## Computed band gaps for crystals of space group I-42d

We calculated the band gaps of 15 crystals of space group I-42d. The calculations used HSE06@PBE and were run in GPAW. Before these calculations, the structures had been relaxed with r2SCAN. Unlike the other columns, the mean atomic mass was not calculated. It is taken from the formula.

\begin{tabular}{lrr}
\hline
crystal & mean atomic mass (u) & band gap (eV) \\
\hline
ZnSiP2 & 38.85 & 2.01 \\
LiGaSe2 & 58.65 & 3.07 \\
SiGe2Sn & 73.01 & 0.97 \\
GaAgTe2 & 108.20 & 1.08 \\
CdSiAs2 & 72.58 & 1.28 \\
KGaSe2 & 66.69 & 2.62 \\
CaGeH2O4 & 22.34 & 6.20 \\
MgSiN2 & 20.10 & 4.78 \\
MgSiAs2 & 50.56 & 1.80 \\
Zn2SiO4 & 31.83 & 4.70 \\
BeSiAs2 & 46.74 & 1.65 \\
CdSnP2 & 73.27 & 1.05 \\
AlInAs2 & 72.91 & 1.46 \\
AlAgTe2 & 97.51 & 1.99 \\
LiAlTe2 & 72.28 & 3.05 \\
\hline
\end{tabular}

The band gap ranges from 0.97 eV for SiGe2Sn to 6.20 eV for CaGeH2O4. Crystals with a higher mean atomic mass mostly have a smaller band gap. AlAgTe2 and CdSiAs2 go against this. AlAgTe2 has a higher mean atomic mass (97.51 u against 72.58 u), yet its band gap is larger (1.99 eV against 1.28 eV).